Results for crystals of space group P-62m: mean nearest-neighbour distance, density and elastic constant C33

Runs in the unnamed plane-wave code with r2SCAN gave the mean nearest-neighbour distance, density and elastic constant C33 of the 7 crystals of space group P-62m listed in the table.

| crystal | mean nearest-neighbour distance (Å) | density (g/cm³) | C33 (GPa) |
|---|---|---|---|
| Mg3ZnIn2 | 2.982 | 4.685 | 92.82 |
| YAgGe | 2.808 | 7.218 | 160.07 |
| ThK2F6 | 2.406 | 4.949 | 135.59 |
| Fe6Ge2B | 2.262 | 7.965 | 253.37 |
| Fe6Ge2C | 2.252 | 8.174 | 277.31 |
| TaC | 2.162 | 13.224 | 582.56 |
| Ta2WN3 | 2.052 | 14.521 | 641.94 |

At the top of the range for elastic constant C33 stood Ta2WN3 with 641.94 GPa, and at the bottom stood Mg3ZnIn2 with 92.82 GPa. Sorted by elastic constant C33, the crystals stood in exactly the same order as sorted by density, without exception.